# Crystals of two elements and their volume per atom, density and minimum optical phonon frequency

For 13 crystals of two elements, the volume per atom, density and minimum optical phonon frequency given below were obtained from r2SCAN calculations carried out in the unnamed code.

| crystal | structure | volume per atom (Å³) | density (g/cm³) | min. optical phonon at Γ (cm⁻¹) |
|---|---|---|---|---|
| WN | WC type | 10.184 | 16.13 | 469.9 |
| NbB | Cmcm | 11.417 | 7.54 | 222.0 |
| Nb2Mo3 | R-3m | 16.502 | 9.53 | 200.0 |
| SrB6 | Pm-3m | 10.499 | 3.45 | 168.1 |
| Si3C | R3m | 14.709 | 2.72 | 160.6 |
| Mo3Si | Pm-3n | 14.571 | 9.00 | 147.4 |
| NbN | wurtzite | 13.129 | 6.76 | 104.9 |
| CuPt2 | I4/mmm | 14.066 | 17.85 | 93.5 |
| Al7Ni | I4/mmm | 14.842 | 3.46 | 91.8 |
| Ga3Cu2 | P-3m1 | 14.942 | 7.47 | 85.5 |
| GaAs | NiAs type | 19.107 | 6.29 | 62.7 |
| Ag3Sn | Pmmn | 18.827 | 9.75 | 61.2 |
| Ag2O | Pn-3m | 17.938 | 7.15 | 45.0 |

The volume per atom ranges from 10.184 Å³ for WN to 19.107 Å³ for GaAs. Volume per atom and minimum optical phonon frequency are negatively correlated in this set: crystals whose volume per atom is larger mostly have a lower minimum optical phonon frequency. One exception concerns Nb2Mo3 and CuPt2. The volume per atom is larger for Nb2Mo3 (16.502 Å³) than for CuPt2 (14.066 Å³), whereas the minimum optical phonon frequency is higher for Nb2Mo3 (200.0 cm⁻¹) than for CuPt2 (93.5 cm⁻¹).